Formation energy, electronic permittivity, mean nearest-neighbour distance and static permittivity of crystals of three elements, a worked exercise

Here 6 crystals of three elements are set out with their formation energy, electronic permittivity, mean nearest-neighbour distance and static permittivity. None of these figures is measured: each was computed with PBEsol in VASP.

```
crystal           formation energy (eV/atom)  electronic relative permittivity  mean nearest-neighbour distance (Å)  static relative permittivity
KClO3 (P2_1/m)                       -0.8529                              2.31                                 1.76                           5.1
Si7PbC8 (F-43m)                       0.0471                              8.16                                 1.91                          11.7
Na3GaO3 (C2/m)                       -1.6664                              2.99                                 2.02                          12.4
ZnPb2O3 (C2/m)                       -1.1386                              5.78                                 2.10                          13.9
AlAg2F5 (P4/mmm)                     -2.1615                              2.73                                 2.01                          14.7
TiGeO4 (P2_1/c)                      -2.4290                              6.22                                 1.90                         198.0
```

Crystals with a higher static permittivity tend, on the whole, to have a lower formation energy. This does not hold for every pair. Although the static permittivity of Si7PbC8 (11.7) is higher than that of KClO3 (5.1), the formation energy of Si7PbC8 is higher: 0.0471 eV/atom against -0.8529 eV/atom.